## Table of band gap and formation energy for crystals that contain oxygen

In this round I calculated band gap and formation energy for 6 crystals that contain oxygen using Quantum ESPRESSO with PBE, and I list the values here. The column of mean atomic mass is derived from the formula of each crystal rather than calculated. These results do not establish that all of the crystals can be made. Some of them exist so far only on paper.

| crystal | structure | band gap (eV) | mean atomic mass (u) | formation energy (eV/atom) |
|---|---|---|---|---|
| La3Al2GaO9 | P-3m1 | 3.4 | 46 | -3.04 |
| HfTiVMoO8 | P2 | 0.0 | 42 | -2.62 |
| LuFeBiO | P4/nmm | 0.0 | 114 | -1.50 |
| Li6CO | P-6m2 | 0.0 | 9 | -0.36 |
| TiAl2PbO6 | P4/mmm | 0.5 | 41 | -2.15 |
| Sr2MgMoO6 | I4/m | 2.2 | 39 | -2.65 |

Broadly, a crystal with a larger band gap has a lower formation energy in these results. The trend fails for TiAl2PbO6 and HfTiVMoO8. TiAl2PbO6 leads in band gap, 0.5 eV to 0.0 eV, and yet its formation energy of -2.15 eV/atom is higher than the -2.62 eV/atom of HfTiVMoO8.